Crystals that contain oxygen: minimum direct gaps

Listed here are 19 crystals that contain oxygen with their minimum direct gaps. The values come from calculations with PBE+D3(BJ), run in VASP 6.6.1. The geometries used here come from an earlier relaxation with PBEsol. Mean atomic masses in the table come directly from the formulas, not from the calculations.

```
crystal    structure  minimum direct gap (eV)  mean atomic mass (u)
SiO2              C2                      5.7                 20.03
SiO2          P6_222                      5.8                 20.03
Si2N2O        Cmc2_1                      5.0                 20.04
K2PNO6            Pm                      3.2                 21.92
KCuH2O2           Pm                      0.8                 22.78
Al2SiGeO7         Cm                      3.7                 24.24
RbCOF3        P2_1/c                      6.4                 28.41
SiGeN2O         P2_1                      3.8                 28.95
MgGeO3          Cmcm                      2.8                 28.99
KAgH2O2           Pm                      1.2                 30.16
MgZnO2          Cmmm                      2.1                 30.42
SnSiO4          Cmmm                      2.2                 35.13
SrMgO2          Pnma                      3.1                 35.98
Mg2ZnCdO4       Pmm2                      2.2                 36.30
SiGeSn2O8       Pmmm                      1.1                 38.84
Cd2As2O7        C2/m                      2.3                 44.24
MgZnCd2O4       P3m1                      0.2                 47.31
SnO2          P6_222                      2.1                 50.24
Tl3Cu5O4          Cm                      0.4                 82.91
```

Crystals with a larger minimum direct gap tend to have a lower mean atomic mass. Compared with KCuH2O2, SrMgO2 has a larger minimum direct gap, 3.1 eV against 0.8 eV. Even so, its mean atomic mass of 35.98 u is higher than that of KCuH2O2, 22.78 u. Split by whether they contain silicon, the crystals give mean minimum direct gaps of 3.9 eV for the 7 that do and 2.2 eV for the others.

As with all calculations of this kind, the results do not show whether each crystal can be made, and some exist only on paper.